Crystals that contain aluminium, calculated minimum direct gaps

Calculated values of minimum direct gaps for 19 crystals that contain aluminium follow. Method: G0W0@PBE. Program: VASP. Structures had been relaxed with PBE before these calculations. Mean atomic masses follow from the formulas, not from the calculations.

| crystal | minimum direct gap (eV) | mean atomic mass (u) |
|---|---|---|
| AlGa2Sb3 (I-4m2) | 0.8 | 88.6 |
| YAlIn2N4 (P3m1) | 1.2 | 50.2 |
| Al3InAs4 (P-4m2) | 1.8 | 61.9 |
| Al2GaAs3 (I-4m2) | 1.9 | 58.1 |
| AlInCu2O4 (P-3m1) | 2.4 | 41.6 |
| AlAs (wurtzite) | 2.5 | 51.0 |
| Sc2AlInN4 (P2/m) | 2.7 | 36.0 |
| YSc2Al2InN6 (C2) | 3.2 | 36.0 |
| Al3InN4 (Pm) | 3.2 | 31.5 |
| NbAlO4 (P-4m2) | 3.5 | 30.6 |
| ZrAlIn2BO6 (R3m) | 3.5 | 41.3 |
| LaScAlBiO6 (R3) | 3.8 | 51.6 |
| GaAlN2 (R3m) | 3.9 | 31.2 |
| GaAlN2 (R-3m) | 3.9 | 31.2 |
| AlAgO2 (R-3m) | 4.1 | 41.7 |
| ScAl3N4 (Pm) | 4.9 | 22.7 |
| Sc2AlGaO6 (Cm) | 5.4 | 28.3 |
| TaNbAl2O8 (Cm) | 5.9 | 38.0 |
| Sc2AlGaO6 (R3) | 6.3 | 28.3 |

A higher mean atomic mass tends to go with a smaller minimum direct gap. The tendency fails for AlAgO2 compared with Al3InN4: mean atomic mass 41.7 u against 31.5 u, yet minimum direct gap 4.1 eV against 3.2 eV, so its minimum direct gap is larger despite its higher mean atomic mass. Another exception concerns TaNbAl2O8, whose mean atomic mass of 38.0 u is higher than the 30.6 u of NbAlO4, but whose minimum direct gap of 5.9 eV is larger than the 3.5 eV of NbAlO4.